### Maximum gap near the Fermi level and maximum atomic spin moment: results for point defects in crystals that contain oxygen

For 11 point defects in crystals that contain oxygen, maximum gap near the Fermi level and maximum atomic spin moment were calculated with MS1 using VASP 6.6.1. The results are listed below. Geometries come from an earlier relaxation with r2SCAN.

| crystal | crystal structure | defect | max. gap near the Fermi level (eV) | max. spin moment of an atom (μB) |
|---|---|---|---|---|
| In2O3 | R-3c | Be-doped, cell of 30 atoms | 1.3 | 0.26 |
| SrTiO3 | I4/mcm | Ba-doped, cell of 40 atoms | 1.5 | 0.28 |
| Mg2VO3 | Immm | V vacancy, cell of 47 atoms | 2.0 | 2.55 |
| SrSiO3 | cubic perovskite | H-doped, cell of 40 atoms | 2.3 | 0.26 |
| In2Si2O7 | Fd-3m | Zn-doped, cell of 44 atoms | 2.5 | 0.10 |
| Ga2O3 | C2/m | Ca-doped, cell of 30 atoms | 2.6 | 0.21 |
| CaO | rock salt | As-doped, cell of 32 atoms | 2.8 | 0.34 |
| Y3TaO7 | Cmcm | Hf-doped, cell of 44 atoms | 3.0 | 0.53 |
| Mg14Ge5O24 | Pbam | Mg vacancy (site 6 of 6), cell of 85 atoms | 3.3 | 0.52 |
| HfO2 | P2_1/c | Cd-doped, cell of 24 atoms | 3.9 | 0.46 |
| ScTaO4 | P2/c | Hf-doped, cell of 24 atoms | 4.4 | 0.20 |

Maximum gap near the Fermi level does not follow maximum atomic spin moment in any clear way across this table. The largest maximum gap near the Fermi level in the table belongs to Hf-doped ScTaO4 at 4.4 eV, the smallest to Be-doped In2O3 at 1.3 eV.